We look at 8 crystals of space group C2/m that contain iodine. The table gives their density, volume per atom and lattice parameter c. The values were calculated in SevenNet with SevenNet-0.

<table>
<tr><th>crystal</th><th>density (g/cm³)</th><th>volume per atom (Å³)</th><th>c (Å)</th></tr>
<tr><td>Sc8P3I3</td><td>4.09</td><td>24.2</td><td>7.14</td></tr>
<tr><td>Bi4PIO4</td><td>8.88</td><td>19.8</td><td>8.19</td></tr>
<tr><td>VCr2As2I2</td><td>5.72</td><td>23.2</td><td>6.97</td></tr>
<tr><td>Na6I5Cl</td><td>3.44</td><td>32.5</td><td>7.81</td></tr>
<tr><td>Bi4AsTe4I</td><td>7.18</td><td>35.8</td><td>7.69</td></tr>
<tr><td>Bi4AsIO4</td><td>8.90</td><td>20.6</td><td>8.30</td></tr>
<tr><td>Bi4SbIO4</td><td>8.72</td><td>21.9</td><td>8.41</td></tr>
<tr><td>Bi4INO4</td><td>8.80</td><td>19.6</td><td>8.79</td></tr>
</table>

Crystals with a larger lattice parameter c mostly have a smaller volume per atom. Na6I5Cl has a larger lattice parameter c than VCr2As2I2 (7.81 Å against 6.97 Å). Yet its volume per atom is larger: 32.5 Å³ against 23.2 Å³. Going down the group in Bi4PIO4 8.19 Å, Bi4AsIO4 8.30 Å, Bi4SbIO4 8.41 Å, the lattice parameter c rises step by step. The lattice parameter c ranges from 6.97 Å for VCr2As2I2 to 8.79 Å for Bi4INO4.